# Gallium-doped crystals that contain boron and their calculated distance to the site's neighbours, change in volume per atom and substitution energy

For 12 gallium-doped crystals that contain boron, the distance to the site's neighbours, change in volume per atom and substitution energy were calculated with MACE-MPA-0, using MACE, and are collected in the table that follows.

| crystal | crystal structure | defect | mean distance to neighbours (Å) | change in volume (%) | substitution energy (eV) |
|---|---|---|---|---|---|
| VB2 | P6/mmm | Ga-doped, cell of 24 atoms | 1.9186 | 4.73 | 3.680 |
| MgAlB4 | Immm | Ga-doped, cell of 24 atoms | 2.4836 | 2.31 | 1.613 |
| TaAlB4 | Pmmm | Ga-doped, cell of 24 atoms | 2.5244 | 1.89 | 1.892 |
| AlMoB | Cmcm | Ga-doped, cell of 30 atoms | 2.4079 | 0.09 | 0.551 |
| Th3B2C3 | P2/m | Ga-doped, cell of 32 atoms | 1.9172 | 1.41 | 0.662 |
| Sc3InB | Pm-3m | Ga-doped, cell of 35 atoms | 2.5062 | 3.14 | 1.461 |
| AgBC4N4 | P-43m | Ga-doped, cell of 40 atoms | 1.9557 | 4.97 | 2.105 |
| MgB2 | P6/mmm | Ga-doped, cell of 24 atoms | 2.4966 | −0.46 | 1.215 |
| BN | zinc blende | Ga-doped, cell of 54 atoms | 1.7850 | 2.64 | 4.582 |
| HfB2 | P6/mmm | Ga-doped, cell of 24 atoms | 1.9960 | 4.63 | 3.442 |
| Fe5SiB2 | I4/mcm | Ga-doped, cell of 32 atoms | 2.4292 | 1.46 | 1.044 |
| MnCoB4 | Pmm2 | Ga-doped, cell of 24 atoms | 2.2001 | 3.43 | 2.421 |

- A general tendency may be observed here: the larger the change in volume per atom, the higher, as a rule, the substitution energy.
- Consider, as a counterexample, Ga-doped AgBC4N4 and Ga-doped BN. The change in volume per atom is 4.97 % for Ga-doped AgBC4N4 and 2.64 % for Ga-doped BN, whereas the substitution energy is 2.105 eV and 4.582 eV, so the substitution energy of Ga-doped AgBC4N4 is lower despite its larger change in volume per atom.
- The change in volume per atom ranges from −0.46 % for Ga-doped MgB2 to 4.97 % for Ga-doped AgBC4N4.

The energies quoted are those of neutral defects, for atoms exchanged with the pure elements.